We ran DD-RSH-CAM calculations in the unnamed plane-wave code on 10 crystals of space group R-3, and the table shows the resulting minimum direct gaps. Before these calculations, all structures were relaxed with r2SCAN. The mean atomic mass is not a result of the calculations but follows directly from the chemical formula.

\begin{tabular}{lrr}
\hline
crystal & minimum direct gap (eV) & mean atomic mass (u) \\
\hline
HfZnO3 & 7.3 & 58.37 \\
HfCdO3 & 6.0 & 67.78 \\
NbGaCl6 & 2.5 & 46.92 \\
TeSeO6 & 3.6 & 37.82 \\
NbGaF6 & 6.8 & 34.58 \\
WTeO6 & 4.7 & 50.93 \\
TeSO6 & 4.2 & 31.96 \\
SrHfO3 & 7.8 & 62.82 \\
NbGaBr6 & 1.5 & 80.26 \\
MgHfO3 & 8.4 & 50.16 \\
\hline
\end{tabular}

In this table the minimum direct gap and the mean atomic mass show no clear relation to each other. If we separate out the 4 crystals that contain hafnium, their mean minimum direct gap is 7.4 eV, against 3.9 eV for the remainder of the table.